Transverse speed of sound, longitudinal speed of sound, elastic constant C12 and density in a set of crystals of space group P-42m

For 11 crystals of space group P-42m, the transverse speed of sound, longitudinal speed of sound, elastic constant C12 and density were calculated with PET-OMAD-S, using UPET 0.3.1, and are listed in the table.

```
crystal     transverse speed of sound (km/s)  longitudinal speed of sound (km/s)  C12 (GPa)  density (g/cm³)
Ag2HgI4                                0.907                                1.80        9.8              6.0
Al2HgTe4                               1.600                                2.99       34.0              5.7
ZnAl2Te4                               2.021                                3.55       31.3              5.0
AlGaIn2As4                             2.373                                4.36       47.3              5.1
Al6GaBSb8                              2.517                                4.51       40.8              4.6
In4AsPN2                               2.487                                4.72       70.4              6.0
Y6AlInN8                               2.579                                5.79      105.0              5.0
Ga4AsPN2                               3.517                                6.08       87.0              5.4
Sc6AlInN8                              3.467                                7.29      123.5              3.9
Al4AsPN2                               4.459                                7.85       84.6              3.3
B4AsPN2                                6.304                               10.24      110.6              4.1
```

Crystals with a higher longitudinal speed of sound tend to have a higher transverse speed of sound as well. The trend does not hold for In4AsPN2 and Al6GaBSb8. Although In4AsPN2 has a higher longitudinal speed of sound (4.72 km/s versus 4.51 km/s), its transverse speed of sound is lower, at 2.487 km/s compared with 2.517 km/s.